### Survey of crystals that contain carbon: elastic constant C33, density and longitudinal speed of sound

Each of the 8 crystals that contain carbon in the table has its elastic constant C33, density and longitudinal speed of sound from a calculation with MACE-MPA-0, run in MACE 0.3.16.

| crystal | structure | C33 (GPa) | density (g/cm³) | longitudinal speed of sound (km/s) |
|---|---|---|---|---|
| Li4CS6O | P31m | 66 | 2.1 | 5.77 |
| Al2CO | P-4m2 | 223 | 3.0 | 9.93 |
| CaPbC2O6 | R-3 | 59 | 4.4 | 4.70 |
| GePb2C | P-4m2 | 63 | 8.3 | 3.06 |
| TaNbVC3 | I4mm | 613 | 9.3 | 7.83 |
| HfTiCN | P3m1 | 491 | 9.4 | 6.58 |
| HfCrC2 | R-3m | 530 | 10.4 | 6.81 |
| HfWC2 | P4/mmm | 650 | 14.1 | 6.53 |

Of all entries, HfWC2 shows the highest elastic constant C33 and CaPbC2O6 the lowest elastic constant C33. The density and the elastic constant C33 tend to rise together: a higher density usually comes with a higher elastic constant C33. CaPbC2O6 and Li4CS6O go against the tendency. With 4.4 g/cm³ against 2.1 g/cm³, the density of CaPbC2O6 is higher, while its elastic constant C33, 59 GPa, is lower than that of Li4CS6O, 66 GPa. The 3 crystals that contain oxygen have a mean elastic constant C33 of 116 GPa, the others one of 469 GPa.